Calculated densities of states near the Fermi level in crystals that contain rhodium

Calculations with vdW-DF-C09 in SIESTA 5.4.2 gave densities of states near the Fermi level for 8 crystals that contain rhodium. The table collects the results. Relaxation of the structures was done separately, with PBEsol. Mean atomic masses come from the chemical formula alone.

```
crystal            DOS within 0.2 eV of the Fermi level (states/eV per atom)  mean atomic mass (u)
TiAl2Rh (Pmc2_1)                                                         0.8                  51.2
V3Rh (Pm-3n)                                                             0.8                  63.9
Ti2CuRh (P4/mmm)                                                         1.1                  65.5
Ni2Cu2Rh (I4/mmm)                                                        1.4                  69.5
Co2Rh (I4/mcm)                                                           1.3                  73.6
CoRh3 (Cmmm)                                                             1.8                  91.9
NiAgRh6 (P-6m2)                                                          1.8                  98.0
PtRhMo6 (Pm-3)                                                           1.2                 109.2
```

Where the density of states near the Fermi level is higher, the mean atomic mass is usually higher too. The tendency fails for Ni2Cu2Rh and PtRhMo6. The density of states near the Fermi level is 1.4 states/eV per atom for Ni2Cu2Rh and 1.2 states/eV per atom for PtRhMo6. The mean atomic mass is 69.5 u for Ni2Cu2Rh and 109.2 u for PtRhMo6, so that of Ni2Cu2Rh is lower.